Calculations with r2SCAN, carried out in the unnamed plane-wave code, provide the band gap, electron affinity and mean nearest-neighbour distance of the 18 films that contain tellurium listed below.

```
crystal             crystal structure    film  band gap (eV)  electron affinity (eV)  mean nearest-neighbour distance (Å)
Pb5Te3Se2(11-20)                 R-3m   6.7 Å          0.318                   4.243                                 2.90
Ag2SnTe2Se(010)                Cmc2_1  20.1 Å          0.440                   4.639                                 2.68
GaHgSbTe(11-20)                   R3m   6.6 Å          0.522                   4.553                                 2.66
SnPb4Te2S3(010)                  I4mm  12.5 Å          0.648                   3.300                                 2.82
Pb2TeSe(001)                     C2/m  21.8 Å          0.777                   3.446                                 3.05
Cu2SiTe3(100)                    Imm2   4.2 Å          0.873                   3.873                                 2.47
In2CuAgTe2Se2(100)                 C2  15.2 Å          0.928                   4.212                                 2.55
Ag2SiTe3(010)                  Cmc2_1  11.4 Å          0.974                   4.242                                 2.57
Sn2Te5(010)                      C2/m   4.3 Å          1.196                   3.904                                 2.78
TlAgTe(010)                      Pnma   9.7 Å          1.236                   3.420                                 2.89
Ga2GeTe(110)                    I-42d   4.2 Å          1.390                   3.861                                 2.48
HgZnTe2(11-20)                    R3m   6.7 Å          1.391                   3.904                                 2.66
MgHgTe2(11-20)                    R3m   9.2 Å          1.649                   3.962                                 2.76
MgTe(10-10)                 NiAs type   7.2 Å          2.007                   3.896                                 2.92
Zn4BeTe2Se3(100)                 Imm2   8.1 Å          2.210                   3.343                                 2.40
SrCaTe2(110)                   P4/mmm   9.7 Å          2.268                   2.479                                 3.22
Zn5TeSe2S2(100)                  Imm2   4.0 Å          2.293                   3.094                                 2.33
Zn2CdTe3(100)                   I-4m2   4.4 Å          2.435                   3.095                                 2.61
```

As a rule, though not without exceptions, the crystals with the larger band gap are those with the smaller electron affinity. One exception is MgHgTe2(11-20), compared with SnPb4Te2S3(010). Although the band gap of MgHgTe2(11-20) is larger (1.649 eV against 0.648 eV), its electron affinity (3.962 eV) is larger than that of SnPb4Te2S3(010) (3.300 eV).